# Crystals with the fluorite structure that contain oxygen compared by lattice parameter a and density

We take 10 crystals with the fluorite structure that contain oxygen and compare their lattice parameter a and density, calculated with PET-MAD-S 1.6 using UPET.

```json
[
  {"crystal": "SiO2", "a (Å)": 4.5328, "density (g/cm³)": 4.3},
  {"crystal": "PO2", "a (Å)": 4.7085, "density (g/cm³)": 4.0},
  {"crystal": "GeO2", "a (Å)": 4.7608, "density (g/cm³)": 6.4},
  {"crystal": "TiO2", "a (Å)": 4.7992, "density (g/cm³)": 4.8},
  {"crystal": "HfO2", "a (Å)": 5.0535, "density (g/cm³)": 10.8},
  {"crystal": "SnO2", "a (Å)": 5.0758, "density (g/cm³)": 7.7},
  {"crystal": "ZrO2", "a (Å)": 5.0831, "density (g/cm³)": 6.2},
  {"crystal": "SbO2", "a (Å)": 5.2759, "density (g/cm³)": 7.0},
  {"crystal": "BiO2", "a (Å)": 5.4613, "density (g/cm³)": 9.8},
  {"crystal": "ThO2", "a (Å)": 5.6034, "density (g/cm³)": 10.0}
]
```

Sort by lattice parameter a and the density mostly climbs along, though a few crystals step out of line. Compare SbO2 and HfO2. The lattice parameter a of SbO2 is larger (5.2759 Å against 5.0535 Å), but its density is lower (7.0 g/cm³ against 10.8 g/cm³). Compare HfO2 and ZrO2: the lattice parameter a is almost equal (5.0535 Å against 5.0831 Å), the density is not (10.8 g/cm³ against 6.2 g/cm³). The series SiO2 4.5328 Å, GeO2 4.7608 Å, SnO2 5.0758 Å shows the lattice parameter a rising at each step down the group.